**Calculation of band gaps for crystals of three elements**

This table contains 9 crystals of three elements. Their band gaps were computed in GPAW with LDA. The structures used here had been relaxed beforehand with PBEsol. The values of mean atomic mass were obtained from the formula, not from the calculations.

```json
[
  {"crystal": "Sn8Te7S (Pmmm)", "mean atomic mass (u)": 117.18, "band gap (eV)": 0.0},
  {"crystal": "GaIn3Sb4 (Amm2)", "mean atomic mass (u)": 112.65, "band gap (eV)": 0.0},
  {"crystal": "Al2InAs3 (Cmc2_1)", "mean atomic mass (u)": 65.59, "band gap (eV)": 1.0},
  {"crystal": "KMnSe2 (R3m)", "mean atomic mass (u)": 62.99, "band gap (eV)": 0.0},
  {"crystal": "Cu2Ag3Cl5 (C2/m)", "mean atomic mass (u)": 62.80, "band gap (eV)": 0.6},
  {"crystal": "Ti2SiGe (Pmmm)", "mean atomic mass (u)": 49.11, "band gap (eV)": 0.0},
  {"crystal": "NbPO4 (Pna2_1)", "mean atomic mass (u)": 31.31, "band gap (eV)": 2.0},
  {"crystal": "MgGeN2 (I-42d)", "mean atomic mass (u)": 31.24, "band gap (eV)": 2.7},
  {"crystal": "ZrSiO4 (I4_1/a)", "mean atomic mass (u)": 30.55, "band gap (eV)": 4.2}
]
```

Where the band gap is larger, the mean atomic mass is mostly lower. An exception is found in Al2InAs3 and Ti2SiGe: the band gap of Al2InAs3 is larger (1.0 eV against 0.0 eV), yet its mean atomic mass is higher (65.59 u against 49.11 u).